# Effective electron mass, formation energy and band gap of crystals that contain zirconium

The table lists the effective electron mass, formation energy and band gap of 9 crystals that contain zirconium, all calculated with PBE in VASP 6.6.1.

| crystal | structure | electron mass (mₑ) | formation energy (eV/atom) | band gap (eV) |
|---|---|---|---|---|
| ZrTiN2O | Cc | 1.33 | -1.98 | 1.657 |
| ZrHf2GeO8 | P2 | 1.04 | -3.00 | 3.672 |
| ZrHfO4 | P-4m2 | 0.89 | -3.47 | 4.259 |
| ZrSi7C8 | R3m | 0.86 | -0.17 | 0.899 |
| Zr2SO3 | Pmm2 | 0.67 | -2.82 | 1.838 |
| KZr2AlO6 | Amm2 | 0.64 | -2.85 | 3.257 |
| Sr7CaZr8O24 | Pm-3m | 0.51 | -3.26 | 3.305 |
| Zr2Pb3O7 | I4/mmm | 0.42 | -2.20 | 2.109 |
| MgZrO3 | I4/mcm | 0.33 | -2.78 | 1.998 |

The band gap spans from 0.899 eV for ZrSi7C8 to 4.259 eV for ZrHfO4. As the band gap grows, the formation energy tends to fall, though not in every case. Compare Zr2Pb3O7 and Zr2SO3: the band gap is 2.109 eV for Zr2Pb3O7 and 1.838 eV for Zr2SO3, while the formation energy is -2.20 eV/atom and -2.82 eV/atom. Against the tendency, the formation energy of Zr2Pb3O7 is higher.